This table holds the maximum atomic spin moment and gap between filled and empty levels for 8 point defects in crystals that contain potassium. None of it is measured: the numbers were computed with PBEsol, using SIESTA 5.4.2. Keep in mind that the geometries were taken from a PBE relaxation done beforehand.

| crystal | crystal structure | defect | max. spin moment of an atom (μB) | gap between filled and empty levels (eV) |
|---|---|---|---|---|
| KCl | rock salt | K vacancy, cell of 31 atoms | 0.1 | 0.000 |
| K6Si2O7 | P2_1/c | K vacancy (site 1 of 3), cell of 29 atoms | 0.1 | 0.000 |
| KInBr2 | P-3m1 | Br interstitial, cell of 37 atoms | 0.1 | 0.000 |
| K2GeAs2 | Ibam | Se-doped, cell of 30 atoms | 0.2 | 0.000 |
| K2PdC2 | P-3m1 | H interstitial, cell of 31 atoms | 0.4 | 0.131 |
| KBe2BO3F2 | R32 | Be vacancy, cell of 35 atoms | 0.4 | 0.024 |
| KNiF3 | cubic perovskite | Au-doped, cell of 30 atoms | 1.5 | 0.042 |
| KCrP2S7 | C2 | P-on-S antisite (site 3 of 4), cell of 33 atoms | 2.8 | 0.601 |

On the whole, the maximum atomic spin moment goes up as the gap between filled and empty levels goes up. Expect some exceptions. For the H interstitial in K2PdC2 and Au-doped KNiF3 the rule breaks down. The gap between filled and empty levels is 0.131 eV for the H interstitial in K2PdC2 and 0.042 eV for Au-doped KNiF3, while the maximum atomic spin moment is 0.4 μB for the H interstitial in K2PdC2 and 1.5 μB for Au-doped KNiF3, so the maximum atomic spin moment of the H interstitial in K2PdC2 is smaller.